For 10 films with (001) faces, we calculated the work function and density of states near the Fermi level with PBEsol, using CP2K 2026.2. The results are collected in the following table. The atomic positions and cell shapes were relaxed with PBE first.

| crystal | crystal structure | film | work function (eV) | DOS within 0.2 eV of the Fermi level (states/eV per atom) |
|---|---|---|---|---|
| HfN(001) | rock salt | 13.6 Å | 2.33 | 0.3 |
| TiN(001) | rock salt | 6.4 Å | 3.11 | 0.4 |
| Mo(001) | bcc | 7.9 Å | 3.98 | 1.4 |
| CuAu4(001) | C2/m | 5.8 Å | 5.34 | 0.3 |
| Ru(001) | fcc | 9.5 Å | 5.08 | 1.5 |
| Al2Cu(001) | C2/m | 9.0 Å | 4.43 | 0.3 |
| ZrVSi(001) | P4/nmm | 14.5 Å | 3.01 | 0.9 |
| NiMo(001) | – | 11 Å, Mo at the surface | 4.28 | 1.6 |
| NiB(001) | Cmcm | 7.5 Å | 5.28 | 0.4 |
| Hf2TiN3(001) | I4/mmm | 13.5 Å | 2.49 | 0.4 |

If you take only the 3 crystals that contain nitrogen, the mean density of states near the Fermi level is 0.4 states/eV per atom, compared with 0.9 states/eV per atom for the rest. In this table, the density of states near the Fermi level and the work function show no clear relation.